In the following table, 11 crystals of two elements are compared by their density and mean nearest-neighbour distance. These values come from calculations with PBE in CP2K. The mean atomic mass is included for comparison. It is found from the formula rather than from the calculations. In general, PBE slightly overestimates volumes, which means the densities it gives are slightly too low.

```
crystal	density (g/cm³)	mean nearest-neighbour distance (Å)	mean atomic mass (u)
Pb4As (I4/mmm)	10.00	3.26	180.74
PdBi (Cmc2_1)	11.67	2.92	157.70
IrSn (NiAs type)	12.71	2.74	155.47
ZrSe2 (Pbcn)	5.31	2.64	83.06
AgCl (rock salt)	5.31	2.82	71.66
SiGe2 (I4_1/amd)	4.22	2.44	57.78
ZrS2 (P2_1/c)	4.16	2.54	51.78
NbP2 (C2/m)	5.31	2.47	51.62
Si3Sn (P-3m1)	3.50	2.44	50.74
Li5Sn2 (R-3m)	3.47	2.82	38.87
Sc2O3 (R3m)	3.67	2.06	27.58
```

On the whole, the mean atomic mass tends to be higher where the density is higher. IrSn and Pb4As go against this tendency. IrSn has the higher density of the two (12.71 g/cm³ against 10.00 g/cm³), but its mean atomic mass (155.47 u) is lower than that of Pb4As (180.74 u). It may seem surprising that Pb4As is less dense than IrSn while having the heavier atoms. The explanation is the volume per atom, which is 30.00 Å³ for Pb4As and 20.30 Å³ for IrSn. Density is the mean atomic mass divided by this volume, and the larger volume outweighs the higher mass.